### Sheets that contain gallium: mean nearest-neighbour distance and ionisation energy

We start from a table of 6 sheets that contain gallium. For each one it gives the mean nearest-neighbour distance and ionisation energy, as calculated with PBEsol+D3 in GPAW.

| crystal | form | mean nearest-neighbour distance (Å) | ionisation energy (eV) |
|---|---|---|---|
| GaN | single layer | 1.8729 | 5.4 |
| GaS | single layer | 2.3418 | 6.3 |
| GaSe | single layer | 2.4422 | 5.9 |
| GaInSeS | turned 180°, Se over Ga | 2.4888 | 5.8 |
| Ga2TeSe | 2 layers | 2.4905 | 5.3 |
| GaTe | 3 layers | 2.5362 | 4.7 |

The highest ionisation energy in the table is that of GaS, at 6.3 eV. At the other end stands GaTe, with 4.7 eV. If we order the crystals by mean nearest-neighbour distance, the ionisation energy mostly falls along the list. A case that runs against it is GaSe, whose mean nearest-neighbour distance of 2.4422 Å exceeds the 1.8729 Å of GaN, while its ionisation energy of 5.9 eV is higher than the value for GaN, 5.4 eV.